The following table gives 7 crystals of space group P3m1 together with their mean nearest-neighbour distance, density and formation energy, as obtained from r2SCAN calculations run in the unnamed code. The mean atomic mass, by contrast, is not a result of the calculations. It can be found from the formula.

| crystal | mean nearest-neighbour distance (Å) | density (g/cm³) | mean atomic mass (u) | formation energy (eV/atom) |
|---|---|---|---|---|
| TiSi3O8 | 1.6222 | 1.939 | 22 | -3.021 |
| AlGa2P3 | 2.3622 | 3.525 | 43 | -0.600 |
| Al2Ga4P3N3 | 2.0627 | 4.259 | 39 | -0.545 |
| Si5Ge5Pb2 | 2.4328 | 5.239 | 76 | 0.183 |
| TaNbP2 | 2.4069 | 7.061 | 84 | -0.216 |
| NbMoN | 2.1313 | 8.669 | 68 | -0.514 |
| Hf3Ta3Al2C4 | 2.3350 | 11.510 | 98 | -0.799 |

The density is highest for Hf3Ta3Al2C4 (11.510 g/cm³) and lowest for TiSi3O8 (1.939 g/cm³). The density follows the mean atomic mass fairly well here. In most pairs of crystals, the one with the higher mean atomic mass also has the higher density.

Look at AlGa2P3 and Al2Ga4P3N3 to see that the rule is not strict: AlGa2P3 has a higher mean atomic mass (43 u against 39 u), but a lower density (3.525 g/cm³ against 4.259 g/cm³). AlGa2P3 has the heavier atoms, yet it is less dense than Al2Ga4P3N3. The reason lies in the volume: an atom in AlGa2P3 takes up 20.363 Å³, one in Al2Ga4P3N3 only 15.200 Å³. Since density is mean atomic mass over volume per atom, this difference in volume decides the comparison.